# Computed electron affinity, band gap and surface energy for a set of films with (110) faces

The table lists the electron affinity, band gap and surface energy of 6 films with (110) faces, calculated with r2SCAN in GPAW.

```json
[
  {"crystal": "ZnTe(110)", "crystal structure": "zinc blende", "film": "13.1 Å", "electron affinity (eV)": 3.257, "band gap (eV)": 2.17, "surface energy (J/m²)": 0.3},
  {"crystal": "HgS(110)", "crystal structure": "zinc blende", "film": "22.9 Å", "electron affinity (eV)": 5.370, "band gap (eV)": 0.39, "surface energy (J/m²)": 0.3},
  {"crystal": "AlN(110)", "crystal structure": "rock salt", "film": "15.7 Å", "electron affinity (eV)": 3.055, "band gap (eV)": 1.67, "surface energy (J/m²)": 3.5},
  {"crystal": "ZnSe(110)", "crystal structure": "zinc blende", "film": "8.0 Å", "electron affinity (eV)": 3.555, "band gap (eV)": 2.43, "surface energy (J/m²)": 0.4},
  {"crystal": "Rb2SiF6(110)", "crystal structure": "Fm-3m", "film": "8.9 Å", "electron affinity (eV)": 0.887, "band gap (eV)": 7.61, "surface energy (J/m²)": 0.2},
  {"crystal": "HgCdTe2(110)", "crystal structure": "Pmc2_1", "film": "4.0 Å", "electron affinity (eV)": 3.754, "band gap (eV)": 1.63, "surface energy (J/m²)": 0.2}
]
```

Of the crystals listed, Rb2SiF6(110) has the largest band gap (7.61 eV) and HgS(110) the smallest (0.39 eV). As a rule, though not always, a larger electron affinity comes with a smaller band gap. The tendency does not hold for ZnSe(110) and AlN(110). Although ZnSe(110) has a larger electron affinity (3.555 eV, against 3.055 eV for AlN(110)), its band gap of 2.43 eV is larger than the 1.67 eV of AlN(110).